Calculated values: outward shift of the neighbours, defect formation energy and maximum shift of a host atom of zirconium vacancies

For 12 zirconium vacancies, the table gives the outward shift of the neighbours, defect formation energy and maximum shift of a host atom as calculated with SevenNet-0 in SevenNet.

```
crystal     crystal structure                                      defect  mean outward shift of neighbours (Å)  defect formation energy (eV)  max. shift of a host atom (Å)
Zr3HfTi2N6              P-3m1  Zr vacancy (site 1 of 2), cell of 47 atoms                                  0.05                         2.790                           0.09
Zr3TiNb2N6                 Cm  Zr vacancy (site 3 of 3), cell of 23 atoms                                  0.06                         2.560                           0.10
Zr3Hf2N5                 C2/m  Zr vacancy (site 1 of 2), cell of 29 atoms                                  0.09                         2.465                           0.11
Zr3CN                     R3c                Zr vacancy, cell of 29 atoms                                  0.16                         3.663                           0.22
ZrRu2                P6_3/mmc                Zr vacancy, cell of 35 atoms                                 -0.03                         2.083                           0.24
BaZrO3       cubic perovskite                Zr vacancy, cell of 34 atoms                                  0.11                        15.384                           0.24
Zr3HfO8                  Pmm2  Zr vacancy (site 1 of 2), cell of 23 atoms                                  0.34                        15.214                           0.44
Zr3TiO8                 I-42m  Zr vacancy (8-fold site), cell of 23 atoms                                  0.23                        15.598                           0.50
ZrO2                   P2_1/c                Zr vacancy, cell of 23 atoms                                  0.22                         5.609                           0.51
ZrHfO4                 I4_1/a                Zr vacancy, cell of 23 atoms                                  0.29                        15.155                           0.57
Zr2HfTiO8                 I-4  Zr vacancy (4-fold site), cell of 23 atoms                                  0.44                        15.030                           0.90
Zr3HfS8                    P1  Zr vacancy (site 1 of 3), cell of 23 atoms                                  0.23                         6.002                           1.24
```

Crystals with a larger maximum shift of a host atom tend to have a larger outward shift of the neighbours. The Zr vacancy in ZrRu2 runs against this tendency: its maximum shift of a host atom is larger than that of the Zr vacancy in Zr3Hf2N5 (0.24 Å vs. 0.11 Å), but its outward shift of the neighbours is smaller (-0.03 Å vs. 0.09 Å). Likewise, the Zr vacancy in Zr3HfS8 has a larger maximum shift of a host atom than the Zr vacancy in Zr3HfO8 (1.24 Å vs. 0.44 Å) but a smaller outward shift of the neighbours (0.23 Å vs. 0.34 Å). Crystals that contain oxygen (6 in the table) average 0.27 Å in outward shift of the neighbours, the others 0.09 Å.

Defect energies are for neutral defects, with atoms exchanged with the pure elements.